**Calculated effective hole mass and formation energy of crystals that contain magnesium**

We look at the effective hole mass and formation energy of 9 crystals that contain magnesium. The numbers are calculated, not measured. The method is LDA, and the program is SIESTA.

```
crystal	hole mass (mₑ)	formation energy (eV/atom)
MgZr4ZnO10 (Amm2)	3.2	-3.5358
Mg4AsBr5 (P-62m)	1.5	-1.5083
Mg4CdSe2S3 (R3m)	0.6	-1.2611
Mg3TeSeS (P3m1)	0.5	-1.1688
Mg2Cd4SeS5 (P3m1)	0.4	-0.9470
Mg3Zn3TeSe3S2 (P31m)	0.4	-0.9234
MgZn2CdSe4 (P3m1)	0.4	-0.7098
Mg2CdC3N6 (C2/m)	1.0	-0.6153
Mg2CdHg2Te5 (I-4m2)	0.2	-0.4164
```

Of all crystals in the table, MgZr4ZnO10 has the largest effective hole mass, at 3.2 mₑ. The smallest effective hole mass belongs to Mg2CdHg2Te5, at 0.2 mₑ. The formation energy and the effective hole mass tend to move in opposite directions. A higher formation energy mostly comes with a smaller effective hole mass. Compare Mg2CdC3N6 with Mg2Cd4SeS5. The formation energy of Mg2CdC3N6 is higher, −0.6153 eV/atom against −0.9470 eV/atom. But the effective hole mass of Mg2CdC3N6 is larger, 1.0 mₑ against 0.4 mₑ. Split the table into two groups. The 5 crystals that contain selenium average 0.5 mₑ in effective hole mass. The rest average 1.5 mₑ.